The band gaps in the following table were computed in VASP with TPSS, for 12 crystals that contain oxygen. The relaxation of the structures was done separately, with PBEsol, before these calculations. The mean atomic mass needs no calculation of this kind, since it follows from the formula of each crystal. Whether every one of these crystals can be made is not something these calculations can tell us, and a few exist only on paper.

```
crystal    structure  band gap (eV)  mean atomic mass (u)
HfTiCO           R3m           0.00                  63.6
Li6SbAsO8         P2           3.46                  22.9
YScTa2O8          P2           4.30                  52.0
AlPO4         C222_1           5.97                  20.3
BiFeO3           R3c           0.00                  62.6
InCuO2      P6_3/mmc           0.40                  52.6
CsCuO2          Cmcm           1.09                  57.1
ZrSnPb2O6       Pmm2           2.37                  72.0
WO3           P4/ncc           0.96                  58.0
Ge2SnO6           C2           2.84                  40.0
ScAl2InO6      P-3m1           3.05                  31.0
CdSn3O4        Pm-3m           0.00                  66.6
```

Looking down the columns, the crystals with the larger band gap usually have the lower mean atomic mass. This does not hold for ZrSnPb2O6 and BiFeO3. Although ZrSnPb2O6 has a larger band gap, 2.37 eV against 0.00 eV, its mean atomic mass of 72.0 u is higher than the 62.6 u of BiFeO3.